Calculations with SIESTA at the vdW-DF-cx level furnish the density, volume per atom and formation energy of the 16 crystals that contain gold collected in the following table. The mean atomic mass depends only on the formula and is therefore not a calculated quantity.

| crystal | structure | density (g/cm³) | mean atomic mass (u) | volume per atom (Å³) | formation energy (eV/atom) |
|---|---|---|---|---|---|
| Au5Sn | R32 | 16.9 | 183.9 | 18.1 | -0.049 |
| CuAu2Sn | Pmm2 | 13.6 | 144.0 | 17.6 | -0.018 |
| In3Ag5Au4 | P3m1 | 12.6 | 139.3 | 18.4 | -0.111 |
| Ag5Au4Sb3 | P3m1 | 12.0 | 141.0 | 19.6 | 0.062 |
| Ni3AuSn4 | Pmma | 9.5 | 106.0 | 18.5 | -0.152 |
| Cu5Au3Sn8 | P-3m1 | 9.5 | 116.1 | 20.4 | -0.042 |
| In8Cu5Au3 | P-3m1 | 9.4 | 114.2 | 20.1 | -0.001 |
| Cu5Au3Sb8 | P-3m1 | 9.2 | 117.7 | 21.2 | 0.092 |
| Ag3AuSn4 | Pmma | 8.9 | 124.4 | 23.2 | 0.012 |
| AuSn2Sb | P-3m1 | 8.6 | 139.0 | 26.8 | 0.000 |
| CoAuSn8 | C222 | 8.3 | 120.6 | 24.1 | -0.073 |
| NiAuSn8 | C222 | 8.2 | 120.5 | 24.4 | -0.102 |
| CuAuIBr | Pmm2 | 6.8 | 116.8 | 28.7 | -0.099 |
| CuAuICl | Pmm2 | 6.5 | 105.7 | 26.9 | -0.107 |
| AlAuNCl | R3m | 5.9 | 68.4 | 19.2 | 0.079 |
| Rb2Zr2Au2PN3 | Fmm2 | 5.4 | 82.0 | 25.0 | -0.643 |

- The density and the volume per atom broadly move in opposite directions: where the one is higher, the other is usually smaller.
- Compare Ag3AuSn4 with AlAuNCl. With 8.9 g/cm³ against 5.9 g/cm³, Ag3AuSn4 has a higher density, yet its volume per atom of 23.2 Å³ is larger than the 19.2 Å³ of AlAuNCl.
- Ag3AuSn4 has the larger volume per atom, yet it is the denser of the two. The explanation lies in its heavier atoms: the mean atomic mass is 124.4 u for Ag3AuSn4, against 68.4 u for AlAuNCl.
- Another case of this kind concerns CuAuIBr and Rb2Zr2Au2PN3. Although the density of CuAuIBr is higher (6.8 g/cm³, as opposed to 5.4 g/cm³ for Rb2Zr2Au2PN3), its volume per atom is larger, namely 28.7 Å³ against 25.0 Å³.
- The atoms of CuAuIBr are heavier on average than those of Rb2Zr2Au2PN3, at 116.8 u against 82.0 u. That is why CuAuIBr is the denser of the two, even though its volume per atom is larger.
- The extremes of volume per atom are found in CuAuIBr (28.7 Å³) and CuAu2Sn (17.6 Å³).